### Computed surface energy, density of states near the Fermi level, mean nearest-neighbour distance and work function across films with (110) faces

The table covers 18 films with (110) faces. Each row gives surface energy, density of states near the Fermi level, mean nearest-neighbour distance and work function as calculated with PBE, using GPAW 26.7.0.

| crystal | crystal structure | film | surface energy (J/m²) | DOS within 0.2 eV of the Fermi level (states/eV per atom) | mean nearest-neighbour distance (Å) | work function (eV) |
|---|---|---|---|---|---|---|
| NaTl(110) | CsCl type | 10.9 Å | 0.27 | 0.550 | 3.356 | 2.9 |
| Li3Hg(110) | Fm-3m | 9.2 Å | 0.58 | 0.503 | 2.808 | 3.3 |
| NaBi(110) | P4/mmm | 12.2 Å | 0.30 | 0.616 | 3.373 | 3.5 |
| MgIn(110) | P4/mmm | 6.9 Å | 0.57 | 0.604 | 3.159 | 3.8 |
| Li2AgSn(110) | Heusler | 6.9 Å | 0.61 | 0.413 | 2.766 | 3.9 |
| WMo3(110) | Cmme | 6.5 Å | 3.19 | 1.080 | 2.610 | 4.2 |
| LiAg2Ge(110) | Heusler | 9.1 Å | 0.66 | 0.332 | 2.736 | 4.2 |
| Ag(110) | fcc | 11.7 Å | 0.88 | 0.335 | 2.882 | 4.2 |
| WMoSi3Ge(110) | P4mm | 6.9 Å | 2.02 | 0.671 | 2.541 | 4.3 |
| InP(110) | rock salt | 5.9 Å | 0.71 | 0.688 | 2.710 | 4.7 |
| Mo(110) | bcc | 6.7 Å | 2.93 | 1.041 | 2.670 | 4.7 |
| TaWMo2(110) | Heusler | 6.8 Å | 3.03 | 1.108 | 2.708 | 4.7 |
| Ta(110) | bcc | 14.1 Å | 2.37 | 1.325 | 2.820 | 4.7 |
| Be2B(110) | antifluorite | 9.7 Å | 2.12 | 0.258 | 1.942 | 4.8 |
| GaCo(110) | CsCl type | 12.2 Å | 1.38 | 0.601 | 2.464 | 4.8 |
| W(110) | bcc | 6.8 Å | 3.36 | 0.905 | 2.700 | 4.8 |
| CrAu4(110) | I4/m | 9.3 Å | 0.99 | 0.466 | 2.819 | 5.0 |
| CoN(110) | zinc blende | 7.5 Å | 1.16 | 0.767 | 1.798 | 5.1 |

On the whole, the mean nearest-neighbour distance falls as the surface energy rises: where the surface energy is higher, the mean nearest-neighbour distance tends to be smaller. TaWMo2(110) and CoN(110) go against this: TaWMo2(110) has the higher surface energy (3.03 J/m² against 1.16 J/m²), yet its mean nearest-neighbour distance is larger, 2.708 Å against 1.798 Å. The mean surface energy is 2.90 J/m² among the crystals that contain tungsten (there are 4) and 1.11 J/m² among the others. W(110) has the highest surface energy in the table, 3.36 J/m², and NaTl(110) the lowest, 0.27 J/m².